The table below lists mean nearest-neighbour distance and work function for 18 films that contain platinum, all calculated with r2SCAN in the unnamed plane-wave code.

```
crystal          crystal structure                     film  mean nearest-neighbour distance (Å)  work function (eV)
SrPt2Si(11-20)              P6_222                   10.3 Å                               2.4985               3.688
Sc4GaPt3(11-20)               R-3m                    6.9 Å                               2.7414               3.713
YGaPt2(11-20)             P6_3/mmc                   10.8 Å                               2.6548               3.945
Ti4PtSi2Ge(010)                  –   7 Å, Pt at the surface                               2.5520               4.054
Hf2CuPt(110)                P4/mmm                    9.4 Å                               2.7064               4.087
Al4CuPt(11-20)                R-3m                    4.1 Å                               2.4303               4.516
Ni4PdPt2(11-20)                R3m                    4.0 Å                               2.4499               4.581
PdPtGe2(100)                Pmn2_1                    5.5 Å                               2.4630               4.635
Ni4PtSi5(001)                    –  14 Å, Pt at the surface                               2.2781               4.751
Al2NiPt(100)                I4/mmm                    8.3 Å                               2.4856               4.795
NiPtGe2(010)                Pmn2_1                   11.2 Å                               2.4193               4.803
NiPt3Si4(010)               P2_1/m                    3.5 Å                               2.2889               4.811
InPt3(311)              Cu3Au type                    4.8 Å                               2.6339               4.849
PtRu2(010)                    Immm                    9.6 Å                               2.6132               4.989
AlCu3Pt4(100)               I4/mmm                    9.9 Å                               2.5793               5.046
Cu3Pt(111)              Cu3Au type                   10.8 Å                               2.5794               5.060
NbPt8(001)                  I4/mmm                    5.9 Å                               2.7120               5.269
PtS2(110)                     Pa-3                   10.3 Å                               2.2717               5.677
```

Sc4GaPt3(11-20) comes out on top for mean nearest-neighbour distance with 2.7414 Å, while PtS2(110) sits at the bottom with 2.2717 Å. There is no obvious pattern connecting mean nearest-neighbour distance with work function in the table. SrPt2Si(11-20) and Al2NiPt(100) have nearly the same mean nearest-neighbour distance (2.4985 Å and 2.4856 Å), but their values for work function differ clearly: 3.688 eV against 4.795 eV.